Each of the 9 crystals that contain gallium in the table has its band gap and elastic constant C13 from a calculation with PBE, run in VASP.

```
crystal      structure  band gap (eV)  C13 (GPa)
Sc3GaN4           R-3m            0.5      89.36
LiSc2Ga2        P4/mbm            0.0      56.51
GaBAs2           P-4m2            0.4      52.60
GaAs            P4/mmm            0.0      30.80
Al3Ga2SbAs4        R3m            0.0      27.63
Ga3AlAs4          P3m1            0.4      25.27
GaAlSb2            R3m            0.2      22.80
Ga2In3Sb4As        R3m            0.0      21.91
LiGaC         P6_3/mmc            1.1      10.53
```

Knowing the elastic constant C13 of a crystal here says little about its band gap. Sc3GaN4 has the highest elastic constant C13 in the table, 89.36 GPa, and LiGaC has the lowest, at 10.53 GPa.

Band gaps calculated with PBE are usually smaller than measured ones.